### Table of formation energy and mean nearest-neighbour distance for crystals of four elements

The values below are calculated, not measured. They give the formation energy and mean nearest-neighbour distance of 18 crystals of four elements, from PBEsol runs in the unnamed code. The mean atomic mass is not a calculated result. It follows from the formula.

| crystal | formation energy (eV/atom) | mean nearest-neighbour distance (Å) | mean atomic mass (u) |
|---|---|---|---|
| BaSrTi2O6 (Cm) | −3.238 | 2.052 | 41.67 |
| SrCaTi2O6 (Fm-3m) | −3.219 | 2.094 | 31.94 |
| Sr3ZrOsO7 (I4mm) | −2.600 | 2.141 | 54.69 |
| TaNb3Ga4O16 (I-42m) | −2.356 | 1.964 | 41.44 |
| Cs2LiLaBr6 (Fm-3m) | −1.991 | 2.961 | 89.11 |
| LuAlBi2O6 (P4/mmm) | −1.927 | 2.086 | 71.59 |
| Zr3AlMo2N6 (P3m1) | −1.083 | 2.180 | 48.05 |
| HfGaP2F (P-6m2) | −0.975 | 2.325 | 65.83 |
| Ti2Ta5SiC6 (R3m) | −0.715 | 2.212 | 78.62 |
| Cd4Hg2Se5S (P3m1) | −0.454 | 2.612 | 106.48 |
| ZrPtSi2Ge2 (C2) | −0.285 | 2.626 | 81.29 |
| NiCuAu2Sn4 (C2/m) | −0.219 | 2.610 | 123.88 |
| BeHg4Te4Se (R3m) | −0.142 | 2.650 | 140.07 |
| ZrZn4Bi2As2 (P4/mmm) | −0.034 | 2.670 | 102.28 |
| Mg2CdWTe6 (I4/m) | 0.062 | 2.797 | 111.05 |
| Ti3MoSi2C6 (C2) | 0.070 | 1.936 | 30.65 |
| Si3Ge4Sn2C (Cm) | 0.235 | 2.268 | 62.42 |
| VTl2CS (P-6m2) | 0.291 | 2.451 | 100.75 |

The table shows a trend. When the mean atomic mass is higher, the mean nearest-neighbour distance is mostly larger too. Cs2LiLaBr6 and NiCuAu2Sn4 are a counterexample. With 123.88 u against 89.11 u, NiCuAu2Sn4 has the higher mean atomic mass. But its mean nearest-neighbour distance is smaller: 2.610 Å, against 2.961 Å for Cs2LiLaBr6. The same happens with LuAlBi2O6 and Zr3AlMo2N6. Here LuAlBi2O6 has the higher mean atomic mass (71.59 u, while Zr3AlMo2N6 has 48.05 u). Still, LuAlBi2O6 has the smaller mean nearest-neighbour distance: 2.086 Å against 2.180 Å. Cs2LiLaBr6 has the largest mean nearest-neighbour distance in the table, 2.961 Å. Ti3MoSi2C6 has the smallest, 1.936 Å.